For 9 point defects in crystals that contain tellurium, the outward shift of the neighbours and defect formation energy were calculated with PET-OMat-S, using UPET 0.3.1. The results are collected in the following table.

```
crystal      crystal structure                                                defect  mean outward shift of neighbours (Å)  defect formation energy (eV)
HgTe                  wurtzite                          Te vacancy, cell of 35 atoms                                −0.405                         1.486
Zn2Cd3TeSe4               Imm2  Se vacancy (next to 3 Cd and 1 Zn), cell of 29 atoms                                −0.295                         2.520
Y2MgTe4                  P-6m2                           Y vacancy, cell of 27 atoms                                −0.023                         4.451
Pb4TeS3                   Amm2                   Pb-on-Te antisite, cell of 32 atoms                                −0.015                         2.341
CrGeTe3                      –                   Te vacancy, sheet, cell of 29 atoms                                 0.008                         1.528
Cu3TeS3Cl                  R3m                          Cu vacancy, cell of 31 atoms                                 0.010                         0.354
CsTeSeO6                  Imma                          Te vacancy, cell of 35 atoms                                 0.119                         7.740
CdTe                  wurtzite                   Cd-on-Te antisite, cell of 36 atoms                                 0.122                         1.780
Ga7Te10                    R32            Ga vacancy (site 1 of 3), cell of 33 atoms                                 0.137                         0.991
```

The highest defect formation energy in the table was that of the Te vacancy in CsTeSeO6, 7.740 eV, and the lowest was that of the Cu vacancy in Cu3TeS3Cl, 0.354 eV. Across these crystals, the defect formation energy did not follow the outward shift of the neighbours in any recognisable way.